For 6 crystals that contain oxygen, the table gives the static permittivity and density as calculated with PBEsol in VASP 6.6.1.

\begin{tabular}{lrr}
\hline
crystal & static relative permittivity & density (g/cm³) \\
\hline
ZrHf3O8 (Amm2) & 58.00 & 9.6 \\
BaSrNbAlO6 (F-43m) & 26.91 & 6.0 \\
ZnAl4CdO8 (F-43m) & 9.28 & 4.9 \\
ZrGeO4 (Cmmm) & 24.36 & 5.7 \\
K2TaPO6 (Fm-3m) & 36.10 & 6.1 \\
HfGeN2O (Cc) & 7.47 & 5.8 \\
\hline
\end{tabular}

As a tendency, the density is higher in those crystals whose static permittivity is higher. The tendency does not hold for ZnAl4CdO8 and HfGeN2O. Although ZnAl4CdO8 has a higher static permittivity (9.28, compared with 7.47), its density is lower: 4.9 g/cm³ against 5.8 g/cm³. No crystal here exceeds ZrHf3O8 in density, and none falls below ZnAl4CdO8.